## Volume per atom and density, crystals of space group P4/mmm that contain copper

Volume per atom and density were calculated for 14 crystals of space group P4/mmm that contain copper with EAM in LAMMPS and are collected below. Mean atomic mass: taken from the formula, not computed.

| crystal | volume per atom (Å³) | mean atomic mass (u) | density (g/cm³) |
|---|---|---|---|
| Al5Cu | 15.9 | 33.08 | 3.46 |
| Al2Cu | 17.3 | 39.17 | 3.77 |
| Ti2AlCu | 16.0 | 46.57 | 4.82 |
| AlCu | 14.4 | 45.26 | 5.21 |
| TiCu | 14.7 | 55.71 | 6.30 |
| Ti4NiCu5 | 14.1 | 56.79 | 6.67 |
| Al4Cu15 | 12.4 | 55.85 | 7.49 |
| AlCu3 | 12.0 | 54.41 | 7.54 |
| Fe6NiCu | 11.8 | 57.16 | 8.02 |
| CoCu3 | 11.7 | 62.39 | 8.88 |
| Co2NiCu3 | 11.4 | 61.20 | 8.92 |
| CoNi2Cu4Pt | 11.5 | 78.20 | 11.29 |
| CoCu6Pt | 11.7 | 79.41 | 11.32 |
| CoCu9Pt2 | 11.7 | 85.08 | 12.07 |

The largest volume per atom belongs to Al2Cu (17.3 Å³) and the smallest to Co2NiCu3 (11.4 Å³). In most rows a higher density goes with a smaller volume per atom.

CoCu9Pt2 vs Co2NiCu3: the density of CoCu9Pt2 is higher (12.07 g/cm³ vs 8.92 g/cm³), its volume per atom larger (11.7 Å³ vs 11.4 Å³). Contrary to the trend. Although CoCu9Pt2 has more volume per atom than Co2NiCu3, it is denser, because its atoms are heavier on average (85.08 u against 61.20 u). Crystals that contain cobalt: 5, mean volume per atom 11.6 Å³. All others: mean 14.3 Å³.